Listed are 8 crystals of three elements with their density and mean nearest-neighbour distance, as calculated with SevenNet-l3i5+D3(BJ) in SevenNet. Mean atomic masses follow from the chemical formulas and are not results of the calculations.

| crystal | structure | density (g/cm³) | mean nearest-neighbour distance (Å) | mean atomic mass (u) |
|---|---|---|---|---|
| SnSiO4 | F222 | 3.4 | 1.7314 | 35 |
| MgSiO3 | R-3 | 3.8 | 1.8178 | 20 |
| HfSiO4 | Cmmm | 7.3 | 1.8515 | 45 |
| AlGa2N3 | P3m1 | 5.2 | 1.9210 | 35 |
| NbInO4 | P2/c | 6.1 | 1.9751 | 45 |
| ZrHfO4 | P2/c | 6.4 | 2.0629 | 56 |
| AlCuSe2 | I-42d | 4.8 | 2.4006 | 62 |
| AlInP2 | Pmn2_1 | 3.7 | 2.4039 | 51 |

The mean nearest-neighbour distance ranges from 1.7314 Å for SnSiO4 to 2.4039 Å for AlInP2. Crystals with a larger mean nearest-neighbour distance mostly have a higher mean atomic mass. The trend does not hold for MgSiO3 and SnSiO4. With 1.8178 Å against 1.7314 Å, the mean nearest-neighbour distance of MgSiO3 is larger, while its mean atomic mass, 20 u against 35 u, is lower.